### Point defects in crystals that contain zirconium compared by maximum atomic spin moment and maximum gap near the Fermi level

For this comparison I took 8 point defects in crystals that contain zirconium and calculated their maximum atomic spin moment and maximum gap near the Fermi level with PW91, using GPAW 26.7.0. All structures were first relaxed with PBE, and the calculations start from those.

```
crystal    crystal structure                                      defect  max. spin moment of an atom (μB)  max. gap near the Fermi level (eV)
Zr2BrN2Cl                  –            V-doped, sheet, cell of 24 atoms                              0.80                                 1.2
ZrNiF6                 Fm-3m                  In-doped, cell of 32 atoms                              1.53                                 1.3
ZrTiPb2O6               Pmm2                                      25% Bi                              0.35                                 2.4
ZrHf2TiO8              I-42m                Hf vacancy, cell of 23 atoms                              0.34                                 2.9
ZrHf3O8                 Pmm2  Hf vacancy (site 1 of 2), cell of 23 atoms                              0.59                                 3.0
ZrHfO4                 P-4m2                  Bi-doped, cell of 24 atoms                              0.16                                 3.2
ZrSiO4                I4_1/a                  Ta-doped, cell of 24 atoms                              0.73                                 3.4
Zr3HfO8                 Amm2           Li interstitial, cell of 25 atoms                              0.12                                 3.6
```

The maximum gaps near the Fermi level range from 1.2 eV for V-doped Zr2BrN2Cl up to 3.6 eV for the Li interstitial in Zr3HfO8. As a rule of thumb, the maximum atomic spin moment and the maximum gap near the Fermi level pull in opposite directions here: where the maximum atomic spin moment is larger, the maximum gap near the Fermi level tends to be smaller. Ta-doped ZrSiO4 and the Hf vacancy in ZrHf2TiO8 break the pattern. With 0.73 μB, Ta-doped ZrSiO4 has the larger maximum atomic spin moment (against 0.34 μB for the Hf vacancy in ZrHf2TiO8), while its maximum gap near the Fermi level of 3.4 eV is larger than the 2.9 eV of the Hf vacancy in ZrHf2TiO8. The 4 crystals that contain hafnium average 3.2 eV in maximum gap near the Fermi level. The remaining ones average 2.1 eV.